**Crystals of space group P6/mmm and their calculated volume per atom, formation energy, density and elastic constant C11**

The following table reports the volume per atom, formation energy, density and elastic constant C11 of 15 crystals of space group P6/mmm. All values were computed at the PET-OMAD-S level with UPET.

| crystal | volume per atom (Å³) | formation energy (eV/atom) | density (g/cm³) | C11 (GPa) |
|---|---|---|---|---|
| CaLi10Cd | 21.6 | 0.0518 | 1.420 | 23.73 |
| AlB2 | 8.5 | -0.0394 | 3.182 | 564.42 |
| LiPt5 | 17.2 | -0.0734 | 15.850 | 272.48 |
| CaHg5 | 25.3 | -0.1951 | 11.403 | 64.86 |
| LaAg3Si2 | 18.9 | -0.2016 | 7.577 | 116.59 |
| ScBe5 | 10.3 | -0.2021 | 2.430 | 199.52 |
| LaZn3Si2 | 17.5 | -0.2092 | 6.177 | 112.70 |
| ZrBe5 | 10.2 | -0.2494 | 3.682 | 211.03 |
| BaSrGa10 | 21.3 | -0.2697 | 5.997 | 66.31 |
| LaZn5 | 17.3 | -0.2761 | 7.432 | 117.97 |
| BaGaAu4 | 22.6 | -0.3193 | 12.159 | 107.31 |
| Mg3TiB8 | 9.2 | -0.3377 | 3.132 | 468.42 |
| LaYRu6B4 | 13.1 | -0.4226 | 9.273 | 325.15 |
| NbMoB4 | 8.8 | -0.5485 | 7.268 | 530.50 |
| LaGa2 | 23.0 | -0.6419 | 6.705 | 139.08 |

The data indicate an inverse tendency: where the volume per atom is larger, the elastic constant C11 is mostly lower. Not all crystals follow this pattern. The volume per atom is larger for LaGa2 (23.0 Å³) than for LaZn3Si2 (17.5 Å³), whereas the elastic constant C11 of LaGa2 (139.08 GPa) is higher than that of LaZn3Si2 (112.70 GPa). For the 4 crystals that contain boron, the mean elastic constant C11 amounts to 472.12 GPa. The remaining crystals average 130.14 GPa. The elastic constant C11 ranges from 23.73 GPa for CaLi10Cd to 564.42 GPa for AlB2.